**Calculated mean nearest-neighbour distance and Debye temperature of crystals that contain aluminium**

Here we have calculated the mean nearest-neighbour distance and Debye temperature for 9 crystals that contain aluminium, using PET-MAD-S 1.6 as the method and UPET as the program, and collected the results in a table.

| crystal | structure | mean nearest-neighbour distance (Å) | elastic Debye temperature (K) |
|---|---|---|---|
| Al5Sb2As3 | Cm | 2.509 | 334.44 |
| Al2GaIn3As3N3 | Cm | 2.107 | 353.59 |
| Ba4AlSn3 | Pmm2 | 3.274 | 178.00 |
| Al3GaBi2SbP | Cm | 2.531 | 259.61 |
| AlGa5As3P3 | Pm | 2.395 | 373.31 |
| AlGaIn2SbAs3 | Amm2 | 2.548 | 264.10 |
| Al5In2Sb3AsP3 | Cm | 2.494 | 315.23 |
| Al2CoRu | Heusler | 2.521 | 599.98 |
| Al2Ga3InAs4N2 | Cm | 2.134 | 388.05 |

In most cases, the crystal with the larger mean nearest-neighbour distance of a pair is also the one whose Debye temperature is lower, so one property tends to fall as the other rises. The comparison of Al2CoRu with Al2GaIn3As3N3 goes against the trend. Although Al2CoRu has the larger mean nearest-neighbour distance of the two, 2.521 Å rather than 2.107 Å, its Debye temperature is higher: 599.98 K against 353.59 K.